The 14 yttrium-doped crystals in the table below are compared by their substitution energy and change in volume per atom. Every entry is a calculated value, obtained with MACE-MPA-0+D3(BJ) as implemented in MACE 0.3.16.

\begin{tabular}{lrrrr}
\hline
crystal & crystal structure & defect & substitution energy (eV) & change in volume (\%) \\
\hline
ZrHfO4 & Pban & Y-doped, cell of 24 atoms & 1.98 & 2.2 \\
Ce2ZrS6 & P-3m1 & Y-doped, cell of 36 atoms & 0.49 & -0.4 \\
MgZn2O3 & P3m1 & Y-doped, cell of 36 atoms & -0.34 & 3.2 \\
ZnO & zinc blende & Y-doped, cell of 32 atoms & -3.54 & 2.9 \\
InSe & P-6m2 & Y-doped, cell of 32 atoms & -1.22 & 0.7 \\
Mg2C3 & Pnnm & Y-doped, cell of 40 atoms & -1.30 & 0.9 \\
GdB3O6 & C2/c & Y-doped, cell of 40 atoms & -0.10 & -0.4 \\
HfSnO4 & Cmmm & Y-doped, −0.8\% biaxial strain in the (010) plane, cell of 24 atoms & 2.69 & 2.2 \\
SrH4O3 & Pmc2\_1 & Y-doped, cell of 32 atoms & -0.89 & -6.2 \\
MoSe2 & P6\_3/mmc & Y-doped, cell of 24 atoms & -0.17 & 3.1 \\
ThSiO4 & I4\_1/amd & Y-doped, cell of 48 atoms & 2.55 & -0.8 \\
Sr3Ti2O7 & I4/mmm & Y-doped, cell of 24 atoms & -0.51 & -0.7 \\
WS2 & P6\_3/mmc & Y-doped, cell of 24 atoms & 0.49 & 4.7 \\
CsCaH3 & R-3m & Y-doped, −1\% biaxial strain in the (111) plane, cell of 35 atoms & 0.13 & -0.5 \\
\hline
\end{tabular}

The change in volume per atom does not appear to follow the substitution energy in any recognisable way here.

Each defect is neutral, and its energy is calculated for atoms exchanged with the pure elements.